**Point defects in crystals that contain tantalum: change in volume per atom and distance to the site's neighbours**

The table below lists change in volume per atom and distance to the site's neighbours for 15 point defects in crystals that contain tantalum. All values are calculated, using PET-MAD-S 1.6 in UPET.

| crystal | crystal structure | defect | change in volume (%) | mean distance to neighbours (Å) |
|---|---|---|---|---|
| TiTaC2 | R-3m | P-doped, cell of 28 atoms | 3.3 | 2.3853 |
| Ta2AlMoN2 | P4mm | F-doped, cell of 24 atoms | 1.7 | 2.3427 |
| Ta2VN3 | P-6 | 25% Hf | 1.5 | 2.1843 |
| TaAlRu2 | P4/mmm | Ag-doped, cell of 32 atoms | 0.8 | 2.9000 |
| TaNbN2 | Imm2 | 11.1% Zr | 0.7 | 2.2789 |
| Ta3Nb2C5 | R-3m | 11.1% Hf | 0.6 | 2.2727 |
| TaVC2 | R-3m | Nb-doped, cell of 28 atoms | 0.2 | 2.2079 |
| TaWCN | Pmm2 | 12.5% O, −2% biaxial strain in the (001) plane | 0.1 | 2.2157 |
| TiTaAlC | P-3m1 | 12.5% Nb | 0.1 | 2.1579 |
| Ta2V3Mn | R-3m | 12.5% Ti | -0.2 | 2.9403 |
| Ta2Mo3C5 | P-6m2 | 6.67% O | -0.4 | 2.2317 |
| TaNbP2 | Pmm2 | 12.5% S | -0.5 | 2.5311 |
| Ta2Cu3Ag | P3m1 | 12.5% W | -0.8 | 2.8149 |
| Zr3TaC4 | Pm-3m | Nb-doped, cell of 32 atoms | -1.1 | 2.2729 |
| Zr3Ta2C5 | R-3m | W-doped, cell of 30 atoms | -1.7 | 2.2568 |

In this set, change in volume per atom and distance to the site's neighbours look unrelated. Group the crystals by whether they contain carbon. The 8 that do have a mean distance to the site's neighbours of 2.2501 Å. The others come to 2.5703 Å.

The distance to the site's neighbours ranges from 2.1579 Å for TiTaAlC with 12.5% Nb to 2.9403 Å for Ta2V3Mn with 12.5% Ti. A similar distance to the site's neighbours doesn't mean a similar change in volume per atom. Ta3Nb2C5 with 11.1% Hf has 2.2727 Å and W-doped Zr3Ta2C5 has 2.2568 Å, yet their changes in volume per atom are 0.6 % and -1.7 %.